# Summary of elastic constant C12, elastic constant C13 and lattice parameter a for crystals of space group P3m1

Using LAMMPS with Stillinger-Weber, we calculated the elastic constant C12, elastic constant C13 and lattice parameter a of 9 crystals of space group P3m1. The table summarizes the values.

| crystal | C12 (GPa) | C13 (GPa) | a (Å) |
|---|---|---|---|
| Zn5CdSeS5 | 57.74 | 57.6 | 3.924 |
| Zn2HgS3 | 65.49 | 63.4 | 3.948 |
| ZnHg2S3 | 62.09 | 60.0 | 4.045 |
| Cd2Hg6Se3S5 | 45.28 | 41.3 | 4.194 |
| Cd3Hg3TeS5 | 44.64 | 40.0 | 4.200 |
| Cd7HgTe2S6 | 37.04 | 33.6 | 4.223 |
| Cd6TeSe4S | 32.80 | 29.9 | 4.294 |
| Cd5HgTe3S3 | 33.96 | 32.0 | 4.341 |
| Cd5HgTe4Se2 | 32.84 | 28.8 | 4.484 |

Of the crystals in the table, Cd5HgTe4Se2 has the largest lattice parameter a, at 4.484 Å, and Zn5CdSeS5 has the smallest, at 3.924 Å. The elastic constant C13 and the lattice parameter a mostly move in opposite directions. A crystal with a higher elastic constant C13 usually has a smaller lattice parameter a. Comparing Zn2HgS3 with Zn5CdSeS5 shows an exception. The elastic constant C13 of Zn2HgS3 is higher (63.4 GPa against 57.6 GPa), while its lattice parameter a is larger (3.948 Å against 3.924 Å). Of the crystals in the table, 3 contain zinc. Their mean lattice parameter a is 3.972 Å, while the remaining crystals average 4.289 Å.